## Computed surface energy, mean nearest-neighbour distance and work function: films with (11-20) faces

For 16 films with (11-20) faces, the surface energy, mean nearest-neighbour distance and work function were calculated with PBEsol. The calculations were run in GPAW, and the results are collected in the table.

```
crystal          crystal structure    film  surface energy (J/m²)  mean nearest-neighbour distance (Å)  work function (eV)
ZnSiP2(11-20)                  R3m   5.7 Å                   0.78                                2.233                 5.4
GeC5(11-20)                   P3m1   4.1 Å                   1.41                                1.529                 5.2
CoNiSi4(11-20)                R-3m   5.7 Å                   1.84                                2.296                 4.9
Ga2AsP(11-20)                  R3m   6.0 Å                   0.85                                2.360                 4.9
GeSiC2(11-20)                  R3m   6.3 Å                   2.02                                1.693                 4.8
MoSiC2(11-20)                  R3m   7.7 Å                   2.08                                1.885                 4.7
WSiC2(11-20)                   R3m   4.6 Å                   2.16                                1.870                 4.7
AlAg(11-20)                   R-3m  10.2 Å                   1.04                                2.721                 4.3
Sn3Te2Se(11-20)              P-3m1   6.6 Å                   0.50                                2.966                 4.3
GaBSb2(11-20)                 P3m1   6.0 Å                   0.37                                2.227                 4.2
TiWC(11-20)                   P3m1   4.5 Å                   3.52                                2.034                 3.7
SrGe2(11-20)             CdI2 type  10.3 Å                   0.69                                2.754                 3.7
BaGa4Sn(11-20)                P3m1   4.8 Å                   0.55                                2.773                 3.7
LiRh(11-20)                WC type   7.9 Å                   1.72                                2.559                 3.5
ZrHfC2(11-20)                 R-3m   9.8 Å                   3.73                                2.220                 3.4
BaAu2(11-20)                P6/mmm  12.0 Å                   0.73                                2.969                 3.3
```

Among the listed crystals, the mean nearest-neighbour distance is largest for BaAu2(11-20), at 2.969 Å, and smallest for GeC5(11-20), at 1.529 Å. Mean nearest-neighbour distance and surface energy tend to run in opposite directions: where the mean nearest-neighbour distance is larger, the surface energy is mostly lower. AlAg(11-20) and GaBSb2(11-20) go against this. Although the mean nearest-neighbour distance of AlAg(11-20) (2.721 Å) is larger than that of GaBSb2(11-20) (2.227 Å), a higher surface energy is obtained for AlAg(11-20): 1.04 J/m² against 0.37 J/m². ZnSiP2(11-20) and ZrHfC2(11-20) are almost alike in mean nearest-neighbour distance (2.233 Å, 2.220 Å) but clearly apart in surface energy (0.78 J/m², 3.73 J/m²).